The table lists the mean nearest-neighbour distance, work function and surface energy of 12 films with (110) faces, calculated with PBE in Quantum ESPRESSO 7.5.

```
crystal       crystal structure    film  mean nearest-neighbour distance (Å)  work function (eV)  surface energy (J/m²)
ZrInCN(110)              P4/mmm   9.3 Å                               2.2123                3.53                  0.771
Fe(110)                     bcc   6.0 Å                               2.4538                4.88                  2.442
MgRh(110)             CsCl type   8.8 Å                               2.6724                4.26                  1.530
TaW(110)              CsCl type   6.9 Å                               2.7761                4.76                  2.955
BaHfZn2(110)             P4/mmm   5.0 Å                               2.8831                2.81                  0.684
TiAl(110)                P4/mmm   6.0 Å                               2.7942                4.05                  1.700
Ni2CuIr(110)               Pmmm   4.2 Å                               2.5270                5.11                  1.860
HfNbCN(110)              P4/mmm   6.7 Å                               2.1916                3.01                  1.479
Ir(110)                     fcc   5.5 Å                               2.5730                5.02                  2.948
Hf2NiRu(110)             P4/mmm   6.8 Å                               2.7000                4.14                  1.812
VNiSi(110)         half-Heusler   9.7 Å                               2.3237                4.67                  1.933
RuSi(110)             CsCl type  16.6 Å                               2.4980                4.94                  1.585
```

- The work function and the surface energy tend to rise together, with a larger work function usually accompanied by a higher surface energy.
- An exception is seen for Ni2CuIr(110) and TaW(110): Ni2CuIr(110) has the larger work function of the two (5.11 eV against 4.76 eV), yet its surface energy is lower (1.860 J/m² against 2.955 J/m²).
- Among the 3 crystals that contain hafnium, the surface energy averages 1.325 J/m², against 1.969 J/m² among the others.